Films that contain barium: electron affinity, ionisation energy and band gap

This table gives the electron affinity, ionisation energy and band gap of 8 films that contain barium. The figures were calculated, using optB88-vdW within CP2K. Note for reference: the atomic positions and cells were relaxed with PBEsol before these calculations were run.

```
crystal        crystal structure                    film  electron affinity (eV)  ionisation energy (eV)  band gap (eV)
BaZn2P2(101)              I4/mmm                   7.6 Å                     4.2                     4.9            0.7
BaSrS2(110)                    –  8 Å, Ba at the surface                     1.9                     3.8            1.9
BaH2(010)                   Pnma                   4.1 Å                     1.6                     4.4            2.8
Ba2ICl3(001)                   –   9 Å, I at the surface                     2.4                     6.6            4.3
Ba2Cl3F(001)                   –   9 Å, F at the surface                     1.6                     6.3            4.7
Ba2BrCl3(001)                  –  9 Å, Br at the surface                     2.1                     7.0            4.9
BaCl2(001)                     –  9 Å, Cl at the surface                     1.9                     7.1            5.2
BaCaF4(11-20)               R-3m                   8.3 Å                     1.1                     6.7            5.6
```

Of the crystals listed, BaCl2(001) has the highest ionisation energy (7.1 eV) and BaSrS2(110) the lowest (3.8 eV). The ionisation energy and the band gap tend to rise together: a higher ionisation energy mostly goes with a larger band gap. One case running against this is BaZn2P2(101), whose ionisation energy (4.9 eV) exceeds that of BaSrS2(110) (3.8 eV) while its band gap (0.7 eV) is smaller than that of BaSrS2(110) (1.9 eV). Averaged over the 4 crystals that contain chlorine, the ionisation energy is 6.8 eV. For the remaining crystals it is 5.0 eV.